The following table gives calculated values of density and mean nearest-neighbour distance for 12 crystals of four elements. The calculations were carried out in Quantum ESPRESSO 7.5 at the PBEsol level. No calculation was needed for the mean atomic mass, which is obtained directly from the chemical formula.

| crystal | density (g/cm³) | mean atomic mass (u) | mean nearest-neighbour distance (Å) |
|---|---|---|---|
| MnFeCo3Pt3 (R-3m) | 14.21 | 109 | 2.6101 |
| LaScAl2O6 (R3) | 5.34 | 33 | 1.9600 |
| Ti2TaC2N (I4mm) | 8.62 | 52 | 2.1147 |
| La2CdNiO6 (R-3) | 7.30 | 54 | 2.0112 |
| FeCo3Ni3Pd (P4mm) | 9.64 | 64 | 2.4710 |
| ZrHgSeO2 (P4/mmm) | 7.27 | 81 | 2.3374 |
| Sn5TeSe2S2 (Imm2) | 6.00 | 94 | 2.8979 |
| KLaZr2O6 (P4/mmm) | 5.45 | 46 | 2.2153 |
| Sr2HgPdO4 (P4/mmm) | 6.38 | 68 | 2.1334 |
| ZrHf3Ti2N6 (Pm) | 10.32 | 67 | 2.1774 |
| Sc2GeTe2Se2 (Imm2) | 5.39 | 82 | 2.6927 |
| KScPb2O6 (Amm2) | 6.44 | 59 | 2.1720 |

A general tendency emerges from the data, in that a higher mean atomic mass is usually found in crystals with a larger mean nearest-neighbour distance. An exception to the trend appears when KLaZr2O6 is compared with Sr2HgPdO4. The mean nearest-neighbour distance of KLaZr2O6, 2.2153 Å, is larger than that of Sr2HgPdO4, 2.1334 Å, and still its mean atomic mass is lower, 46 u against 68 u. The calculated mean nearest-neighbour distance reaches its largest value for Sn5TeSe2S2, namely 2.8979 Å, and its smallest for LaScAl2O6, namely 1.9600 Å.